### Computed formation energy, density and volume per atom of crystals of 5 elements

For 7 crystals of 5 elements, the formation energy, density and volume per atom were calculated with r2SCAN, using VASP, and are given in the following table.

```
crystal        structure  formation energy (eV/atom)  density (g/cm³)  volume per atom (Å³)
NaLiHf4Bi2O12         Pm                      −2.964              8.8                  12.8
BaSrHfNbO6         F-43m                      −3.408              7.1                  13.8
La3Y3TaNbO14          P1                      −3.719              6.4                  14.0
La2C2BrN4Cl          P-1                      −1.466              4.8                  16.5
Na3Al2AgB2S8          C2                      −1.003              2.8                  19.1
ZrHfTiSiS8           I-4                      −1.275              4.3                  19.3
Sn2Pb4Te4SeS          Cm                      −0.452              7.2                  32.3
```

With respect to the volume per atom, the extremes are Sn2Pb4Te4SeS at 32.3 Å³ and NaLiHf4Bi2O12 at 12.8 Å³. A higher formation energy goes, as a rule, with a larger volume per atom. Of NaLiHf4Bi2O12 and La3Y3TaNbO14, it is NaLiHf4Bi2O12 that has the higher formation energy (−2.964 eV/atom, against −3.719 eV/atom for La3Y3TaNbO14). Its volume per atom, however, is smaller: 12.8 Å³ against 14.0 Å³. Of the crystals listed, 3 contain sulfur. Their mean volume per atom is 23.6 Å³, while that of the others is 14.3 Å³.